### Calculated change in volume per atom and distance to the site's neighbours of point defects in crystals that contain gallium

Below are 12 point defects in crystals that contain gallium with their change in volume per atom and distance to the site's neighbours. All values are calculated, with SevenNet-l3i5 in SevenNet 0.13.0.

```
crystal      crystal structure                      defect  change in volume (%)  mean distance to neighbours (Å)
LiGaS2                   P-3m1  Cl-doped, cell of 36 atoms                   1.4                           2.7073
AlGa4Sb5                  Imm2                    12.5% Ge                   1.1                           2.7195
ZnGaTlO4                   R3m   N-doped, cell of 28 atoms                   0.3                           2.0045
GaInO3                     R32  Sn-doped, cell of 40 atoms                   0.2                           2.1345
GaIn3Sb2As2                 Pm                    12.5% Sn                   0.2                           2.9426
GaTe                 rock salt  Al-doped, cell of 54 atoms                   0.1                           2.8720
Ga6SbAs3P2                P3m1  Zn-doped, cell of 36 atoms                  −0.1                           2.4661
Ga3Fe                 P4_2/mnm                    8.33% Ge                  −0.2                           2.4130
GaAgTe2                  I-42d  Zn-doped, cell of 32 atoms                  −0.3                           2.6575
AlGa4InAs6                P3m1                     4.17% S                  −0.4                           2.5228
Al7Ga                     Cmmm  Si-doped, cell of 32 atoms                  −0.8                           2.8484
Ga4Sb3As                 P-43m   O-doped, cell of 32 atoms                  −3.4                           2.0659
```

Sorting the crystals by change in volume per atom does not bring their distance to the site's neighbours into any recognisable order. No crystal here has a distance to the site's neighbours above that of GaIn3Sb2As2 with 12.5% Sn (2.9426 Å) or below that of N-doped ZnGaTlO4 (2.0045 Å).